The table lists the heat capacities at 300 K of 9 crystals of space group Pnma, calculated with PBEsol in VASP 6.6.1. The mean atomic mass requires no calculation beyond the formula itself.

```
crystal	isobaric heat capacity at 300 K (J/(K·mol of atoms))	mean atomic mass (u)
NbPtSi	23.17	105.4
HfPtSi	22.98	133.9
ZrPtSi	22.81	104.8
HfFeSi	22.52	87.5
CaF2	22.49	26.0
TiPtSi	22.34	90.3
ZrSi	22.21	59.7
MoP	22.16	63.5
TiSi	21.36	38.0
```

In this table, heat capacity at 300 K and mean atomic mass tend to rise together. Against this tendency, CaF2 combines a higher heat capacity at 300 K than MoP (22.49 J/(K·mol of atoms) against 22.16 J/(K·mol of atoms)) with a mean atomic mass that is lower (26.0 u against 63.5 u). The heat capacity at 300 K ranges from 21.36 J/(K·mol of atoms) for TiSi to 23.17 J/(K·mol of atoms) for NbPtSi.